For 10 sheets that contain tin I calculated the mean nearest-neighbour distance and minimum direct gap with PBE, using CP2K, and collected the results in the table below.

| crystal | mean nearest-neighbour distance (Å) | minimum direct gap (eV) |
|---|---|---|
| SnCl2 | 2.91 | 3.155 |
| CdSnI4 | 3.09 | 2.187 |
| ZnSnI4 | 2.96 | 1.792 |
| Sn3Se5S | 2.70 | 1.171 |
| PtSnSe3S | 2.53 | 1.154 |
| GeSn3TeSe2S | 2.69 | 1.084 |
| ScSnSbSe4 | 2.82 | 0.907 |
| ZrSnS4 | 2.58 | 0.751 |
| GaSnSbSe4 | 2.80 | 0.637 |
| TiSn2S6 | 2.51 | 0.537 |

In this set, CdSnI4 has the largest mean nearest-neighbour distance, 3.09 Å, and TiSn2S6 the smallest, 2.51 Å. As a rough rule, crystals with a larger mean nearest-neighbour distance here also tend to have a larger minimum direct gap, though not in every case. GaSnSbSe4 and PtSnSe3S go against the trend. The mean nearest-neighbour distance is larger for GaSnSbSe4 (2.80 Å versus 2.53 Å), but the minimum direct gap of GaSnSbSe4 (0.637 eV) is smaller than that of PtSnSe3S (1.154 eV). Likewise, ScSnSbSe4 does not follow the pattern when compared with Sn3Se5S. Its mean nearest-neighbour distance is larger, at 2.82 Å against 2.70 Å, while its minimum direct gap, at 0.907 eV, is smaller than that of Sn3Se5S, which is 1.171 eV.